# Effective hole mass and volume per atom of crystals of space group P2/c

We ran r2SCAN in VASP 6.6.1 on 16 crystals of space group P2/c. What came out is the effective hole mass and volume per atom you see in the table.

\begin{tabular}{lrr}
\hline
crystal & hole mass (mₑ) & volume per atom (Å³) \\
\hline
Hf2SiGeO8 & 2.4 & 11.1 \\
LuTaO4 & 2.0 & 12.0 \\
YTaO4 & 1.9 & 12.3 \\
LaTaO4 & 1.9 & 13.8 \\
YNbO4 & 1.8 & 12.2 \\
LuNbO4 & 1.7 & 11.8 \\
NbFeO4 & 1.6 & 10.9 \\
TaBi2PO8 & 1.2 & 14.4 \\
MnWO4 & 1.0 & 11.5 \\
TaBi2AsO8 & 1.0 & 15.0 \\
TaBi2SbO8 & 1.0 & 15.8 \\
TaVBi2O8 & 0.8 & 15.1 \\
TaNbBi2O8 & 0.7 & 15.7 \\
NaAuTe4 & 0.6 & 33.5 \\
Ca2Mg4Se3S3 & 0.5 & 20.8 \\
LiAuTe4 & 0.4 & 29.9 \\
\hline
\end{tabular}

The volume per atom runs from 10.9 Å³ for NbFeO4 up to 33.5 Å³ for NaAuTe4. Now compare the volume per atom with the effective hole mass. A larger volume per atom mostly comes with a smaller effective hole mass. But look at LaTaO4 and MnWO4. LaTaO4 has the larger volume per atom, 13.8 Å³ against 11.5 Å³. Yet its effective hole mass is larger: 1.9 mₑ against 1.0 mₑ.

Calculations like these do not show if all these crystals can be made. Some of them exist only on paper.